# Calculated minimum direct gap and energy above the bulk for sheets that contain boron

Calculations with rev-vdW-DF2, performed in Quantum ESPRESSO 7.5, provide the minimum direct gap and energy above the bulk of the 8 sheets that contain boron tabulated below.

| crystal | form | minimum direct gap (eV) | energy above the bulk (J/m²) |
|---|---|---|---|
| B2O3 | single layer | 6.00 | 0.3 |
| B2SeC | 2 layers | 2.72 | 0.4 |
| AlB5N6 | 2 layers | 2.66 | 0.6 |
| InB2N3 | 3 layers | 2.08 | 0.4 |
| AlBCO | 2 layers | 1.28 | 0.4 |
| BP | 4 layers | 0.69 | 0.4 |
| BAs | 4 layers | 0.56 | 0.3 |
| B3P2N | 2 layers | 0.36 | 0.4 |

The minimum direct gap ranges from 0.36 eV for B3P2N to 6.00 eV for B2O3. Comparing the columns for minimum direct gap and energy above the bulk reveals no consistent trend.